Calculated density of states near the Fermi level and mean nearest-neighbour distance of crystals that contain bismuth

For this exercise we computed the density of states near the Fermi level and mean nearest-neighbour distance of 10 crystals that contain bismuth with PBEsol, using GPAW, and collected the results in the following table.

| crystal | structure | DOS within 0.2 eV of the Fermi level (states/eV per atom) | mean nearest-neighbour distance (Å) |
|---|---|---|---|
| Ga2InBi3 | P-3m1 | 0.493 | 3.0617 |
| BeGeBi2 | P3m1 | 0.190 | 2.5799 |
| AlIn2Bi3 | P3m1 | 0.062 | 2.8223 |
| Li3Al2Bi2 | C2/m | 0.220 | 2.8129 |
| Ce2BiO2 | I4/mmm | 2.151 | 2.5450 |
| Li2PbBiP | P4mm | 0.406 | 2.6745 |
| Ca2TiBiO6 | Fm-3m | 0.191 | 2.1393 |
| CuAgPdBi | P3m1 | 0.384 | 2.6955 |
| CuBiSe2 | R3m | 0.421 | 2.5179 |
| Bi2Sb2P3Br3 | Cm | 0.280 | 2.5958 |

A plot of the density of states near the Fermi level against the mean nearest-neighbour distance would show the points scattered without a clear trend.